Results for crystals that contain iridium: formation energy, mean nearest-neighbour distance and density

This table holds calculated formation energy, mean nearest-neighbour distance and density for 8 crystals that contain iridium. The calculations were done in VASP 6.6.1 at the r2SCAN-L level.

```
crystal    structure  formation energy (eV/atom)  mean nearest-neighbour distance (Å)  density (g/cm³)
Al3NiIrRu       P4mm                      -0.805                                2.541              9.3
NiIrSi2       Pmc2_1                      -0.520                                2.333              9.6
Co2IrSn3        Cmmm                      -0.088                                2.640             10.2
TiCu4Ir        F-43m                      -0.169                                2.514             10.8
Al3RhIr2      P4/mmm                      -1.010                                2.593             11.7
MnCoIrGe       F-43m                      -0.281                                2.576             12.0
IrSn          P6/mmm                      -0.170                                2.745             12.8
Ta3Ir          Pm-3n                      -0.478                                2.656             17.8
```

The highest formation energy in the table belongs to Co2IrSn3, at -0.088 eV/atom. The lowest belongs to Al3RhIr2, at -1.010 eV/atom. For this set of crystals, the mean nearest-neighbour distance and the formation energy appear to vary independently of each other. Two crystals of nearly equal mean nearest-neighbour distance, Co2IrSn3 at 2.640 Å and Ta3Ir at 2.656 Å, have a clearly different formation energy, namely -0.088 eV/atom and -0.478 eV/atom.